# Calculated transverse speed of sound, elastic constant C33 and volume per atom of crystals that contain hafnium

This table gives the transverse speed of sound, elastic constant C33 and volume per atom of 8 crystals that contain hafnium as calculated with PET-OMat-S in UPET 0.3.1.

| crystal | structure | transverse speed of sound (km/s) | C33 (GPa) | volume per atom (Å³) |
|---|---|---|---|---|
| ZrHfInC | P-6m2 | 2.944 | 227 | 18.1 |
| HfSi5SnC5 | P3m1 | 4.827 | 459 | 13.2 |
| HfVCN | P4/mmm | 4.236 | 668 | 10.8 |
| HfNbWC3 | P3m1 | 3.848 | 488 | 11.4 |
| HfPdTe4 | P-3m1 | 1.300 | 20 | 29.0 |
| HfAl2W3C2 | P3m1 | 2.897 | 284 | 14.1 |
| Zr2HfTaNb2N6 | P3m1 | 3.276 | 350 | 11.5 |
| CsYHf2O6 | P4/mmm | 3.246 | 356 | 14.1 |

As a rule, where the volume per atom is larger, the elastic constant C33 is lower. The tendency does not hold for HfSi5SnC5 compared with Zr2HfTaNb2N6. With 13.2 Å³ its volume per atom is larger than the 11.5 Å³ of Zr2HfTaNb2N6, while its elastic constant C33 of 459 GPa is higher than 350 GPa. The largest volume per atom in this set belongs to HfPdTe4 (29.0 Å³) and the smallest to HfVCN (10.8 Å³).